The data set covers 7 point defects in crystals that contain silicon. For each crystal it gives maximum atomic spin moment and gap between filled and empty levels, calculated with B3LYP using VASP. Before these calculations, all structures had been relaxed with PBEsol.

| crystal | crystal structure | defect | max. spin moment of an atom (μB) | gap between filled and empty levels (eV) |
|---|---|---|---|---|
| ScInSi2O7 | C2 | 14.3% N | 0.6 | 2.7 |
| Li2TiSiO5 | P4/nmm | Li-on-Ti antisite, cell of 36 atoms | 1.2 | 0.9 |
| ZrSiC2 | P6_3mc | 25% Sc, +1% biaxial strain in the (0001) plane | 0.4 | 0.6 |
| Si2SnO6 | C2 | Sn vacancy, cell of 35 atoms | 0.7 | 3.1 |
| Li4Mg2SiSn | Cmm2 | Si vacancy, cell of 31 atoms | 0.0 | 0.4 |
| SiO2 | I4_1/amd | Ag-doped, cell of 30 atoms | 0.4 | 2.3 |
| Si7Sn | R3 | Sn vacancy, cell of 31 atoms | 0.0 | 0.0 |

Crystals with a larger maximum atomic spin moment mostly have a larger gap between filled and empty levels as well. The Li-on-Ti antisite in Li2TiSiO5 and ScInSi2O7 with 14.3% N are one exception to this. The maximum atomic spin moment of the Li-on-Ti antisite in Li2TiSiO5 is larger (1.2 μB against 0.6 μB). Its gap between filled and empty levels is smaller (0.9 eV against 2.7 eV). The mean gap between filled and empty levels is 2.2 eV for the 4 crystals that contain oxygen. For the remaining crystals it is 0.3 eV.